Table of computed outward shift of the neighbours and maximum shift of a host atom for point defects in crystals that contain silicon

The table lists the outward shift of the neighbours and maximum shift of a host atom of 8 point defects in crystals that contain silicon. We calculate all values with Tersoff in LAMMPS 22 Jul 2025.

```
crystal  crystal structure                                             defect  mean outward shift of neighbours (Å)  max. shift of a host atom (Å)
SiC                   Imm2          C vacancy (site 3 of 3), cell of 29 atoms                                  0.38                           0.59
Si5Ge7                  R3         Si vacancy (site 5 of 5), cell of 23 atoms                                  0.14                           0.15
SiO2                  Ima2                       Si vacancy, cell of 35 atoms                                  0.03                           0.20
Si9Ge                  R3m  Ge-on-Si antisite (site 7 of 9), cell of 40 atoms                                  0.03                           0.04
SiGe                  Imm2         Ge vacancy (site 2 of 5), cell of 29 atoms                                 -0.67                           2.59
Si5Ge                I-4m2         Si vacancy (site 3 of 3), cell of 29 atoms                                 -0.09                           0.53
SiGe3                P-6m2         Ge vacancy (site 1 of 3), cell of 31 atoms                                  0.09                           0.14
Si3C5                P-43m          C vacancy (next to 4 C), cell of 31 atoms                                  0.55                           0.55
```

The table spans outward shift of the neighbours values between -0.67 Å, for the Ge vacancy in SiGe, and 0.55 Å, for the C vacancy in Si3C5. We find no clear trend linking the outward shift of the neighbours to the maximum shift of a host atom across these crystals. The 5 crystals that contain germanium have a mean outward shift of the neighbours of -0.10 Å, and the remaining ones a mean outward shift of the neighbours of 0.32 Å.